## Selected crystals that contain lithium and their calculated band gap, shear modulus and density of states near the Fermi level

Calculations with PBEsol in Quantum ESPRESSO 7.5 provided the band gap, shear modulus and density of states near the Fermi level of the 9 crystals that contain lithium collected in the following table.

| crystal | structure | band gap (eV) | shear modulus (GPa) | DOS within 0.2 eV of the Fermi level (states/eV per atom) |
|---|---|---|---|---|
| LiInSn | half-Heusler | 0.000 | 23.4 | 0.066 |
| LiZn2 | P6/mmm | 0.000 | 33.3 | 0.258 |
| LiAlAg2 | Heusler | 0.000 | 37.7 | 0.268 |
| Li2AgAu | Heusler | 0.000 | 15.8 | 0.269 |
| Li3Pb | Fm-3m | 0.000 | 18.2 | 0.317 |
| LiTl | CsCl type | 0.000 | 18.9 | 0.332 |
| LiCd3 | Cu3Au type | 0.000 | 17.0 | 0.335 |
| Li3As | Cu3Au type | 0.000 | 18.3 | 0.459 |
| Li2TiAl | Heusler | 0.000 | 49.3 | 0.568 |

The values given here reveal no systematic dependence of the density of states near the Fermi level on the shear modulus.